The table lists the maximum gap near the Fermi level and maximum atomic spin moment of 9 point defects in crystals that contain silicon, calculated with r2SCAN in GPAW 26.7.0.

| crystal | crystal structure | defect | max. gap near the Fermi level (eV) | max. spin moment of an atom (μB) |
|---|---|---|---|---|
| CdSiAs2 | I-42d | Au-doped, cell of 40 atoms | 0.71 | 0.144 |
| SnSiO4 | C222_1 | Sn vacancy, cell of 23 atoms | 1.61 | 0.516 |
| SiC | zinc blende | C vacancy, cell of 31 atoms | 1.64 | 0.141 |
| Si5GeN8 | Pm | N vacancy (site 2 of 8), cell of 27 atoms | 1.66 | 0.235 |
| Cs2SiF6 | Fm-3m | Cu interstitial, cell of 37 atoms | 2.20 | 0.263 |
| SiN2 | Pa-3 | Sb-doped, cell of 24 atoms | 2.99 | 0.209 |
| HfSi2SnO8 | I-4m2 | 25% In | 3.12 | 0.078 |
| Si3N4 | P31c | C-doped, cell of 28 atoms | 3.22 | 0.247 |
| SiO2 | P3_221 | Al-doped, cell of 27 atoms | 6.22 | 0.162 |

No clear relation between the maximum gap near the Fermi level and the maximum atomic spin moment is found in this table. The Sn vacancy in SnSiO4 and the C vacancy in SiC have nearly the same maximum gap near the Fermi level (1.61 eV and 1.64 eV) but clearly different values of the maximum atomic spin moment (0.516 μB and 0.141 μB). A mean maximum gap near the Fermi level of 3.65 eV is obtained for the 3 crystals that contain oxygen, compared with 2.07 eV for the rest. For Al-doped SiO2, a maximum gap near the Fermi level of 6.22 eV is obtained, the largest in the table. The smallest, 0.71 eV, is obtained for Au-doped CdSiAs2.